The table lists the minimum direct gap and density of 11 crystals of space group R3 that contain oxygen, calculated with r2SCAN+rVV10 in VASP.

| crystal | minimum direct gap (eV) | density (g/cm³) |
|---|---|---|
| Mg2SiGeO6 | 5.68 | 4.44 |
| Mg2ZrSiO6 | 5.31 | 4.46 |
| LaYScAlO6 | 4.89 | 5.33 |
| Mg2SiSnO6 | 4.47 | 4.92 |
| Mg2TiSiO6 | 3.92 | 3.90 |
| Ge3SnO6 | 3.57 | 5.08 |
| Na2TaNbO6 | 3.25 | 5.80 |
| Ga3In3WO12 | 3.02 | 7.22 |
| NbSn2BiO6 | 2.57 | 6.02 |
| SnPb3O6 | 2.45 | 8.37 |
| PtIClO8 | 0.44 | 5.17 |

The largest minimum direct gap belongs to Mg2SiGeO6, at 5.68 eV. The smallest belongs to PtIClO8, at 0.44 eV. Crystals with a higher density mostly have a smaller minimum direct gap. An exception: the density of Ga3In3WO12 is higher than that of PtIClO8 (7.22 g/cm³ against 5.17 g/cm³), but its minimum direct gap is larger (3.02 eV against 0.44 eV). Mean minimum direct gap: 4.84 eV for the 4 crystals that contain magnesium, 2.88 eV for the rest.